Below are 9 crystals that contain calcium with their band gaps. The values come from calculations with HSE06, run in the unnamed code. Before these calculations, all crystal structures had been relaxed with r2SCAN. The mean atomic mass is not a calculated result. It follows from the formula.

| crystal | structure | mean atomic mass (u) | band gap (eV) |
|---|---|---|---|
| SrCaTi2O6 | Amm2 | 31.94 | 3.6 |
| CaNi2Ge2 | I4/mmm | 60.54 | 0.0 |
| Ca2Cr2O5 | Pbam | 29.35 | 1.7 |
| Ca3SiSe | Imma | 45.46 | 0.9 |
| CaAlNO | Pmc2_1 | 24.27 | 3.1 |
| Ba2SrCaO8 | Immm | 44.20 | 4.3 |
| Ca3MgC8 | Immm | 20.05 | 3.2 |
| CaAg2Ge2 | I4/mmm | 80.22 | 0.0 |
| Ca2Ir2O5 | Pbam | 60.51 | 0.0 |

Crystals with a higher mean atomic mass mostly have a smaller band gap. Ba2SrCaO8 and CaAlNO go against this. The mean atomic mass of Ba2SrCaO8 is higher, 44.20 u against 24.27 u. Yet its band gap is larger, 4.3 eV against 3.1 eV. Averaged over the 5 crystals that contain oxygen, the band gap is 2.5 eV. For the others it is 1.0 eV.